# Films that contain aluminium, calculated ionisation energy, electron affinity and minimum direct gap

The table lists ionisation energy, electron affinity and minimum direct gap for 17 films that contain aluminium, calculated with HSE06@PBE in GPAW. The underlying structures come from a prior relaxation with PBEsol.

```
crystal,crystal structure,film,ionisation energy (eV),electron affinity (eV),minimum direct gap (eV)
AlHO2(001),Pa-3,9.5 Å,8.3,2.3,6.001
AlGaIn2As4(010),Cm,10.4 Å,5.4,3.9,1.570
Al2InAs3(11-20),P3m1,4.1 Å,5.8,3.4,2.600
Al2GaAs3(100),I-4m2,6.0 Å,5.6,4.8,1.296
TaAlO4(100),C2/m,17.4 Å,8.9,3.2,5.848
Y3Al3S2O7(11-20),–,"8 Å, S at the surface",8.2,3.8,4.529
GaAlAs2(11-20),–,"8 Å, As at the surface",5.5,3.9,2.150
AlAgS2(11-20),P3m1,15.7 Å,6.5,3.9,2.602
LiAlS2(11-20),P3m1,7.5 Å,6.9,3.1,3.850
AlBN2(010),Cm,4.1 Å,5.8,3.2,2.737
AlIn2N3(010),Imm2,20.3 Å,5.9,4.4,1.603
Al5As4P(100),I-4,13.4 Å,5.0,4.2,0.959
AlGa5P6(010),Cm,11.5 Å,5.8,4.1,2.411
LiAlO2(11-20),R-3m,5.6 Å,7.2,2.1,5.136
AlGaSbAs(11-20),P3m1,8.3 Å,5.3,3.8,1.915
Al6SbAs3P2(10-10),P31m,12.0 Å,5.8,3.6,2.200
Al2B3P5(010),Cm,5.1 Å,5.5,4.7,0.850
```

Of the crystals listed, Al2GaAs3(100) has the largest electron affinity (4.8 eV) and LiAlO2(11-20) the smallest electron affinity (2.1 eV). In most cases, the minimum direct gap decreases as the electron affinity increases.

The trend does not hold for AlAgS2(11-20) and Al6SbAs3P2(10-10). With 3.9 eV against 3.6 eV, the electron affinity of AlAgS2(11-20) is larger, while its minimum direct gap, 2.602 eV against 2.200 eV, is larger. A further deviation concerns AlGa5P6(010) and AlGaSbAs(11-20). Although AlGa5P6(010) has the larger electron affinity (4.1 eV, compared with 3.8 eV for AlGaSbAs(11-20)), its minimum direct gap is larger, at 2.411 eV compared with 1.915 eV for AlGaSbAs(11-20). Of the crystals listed, 4 contain oxygen. Their mean electron affinity is 2.9 eV, compared with 3.9 eV for the others.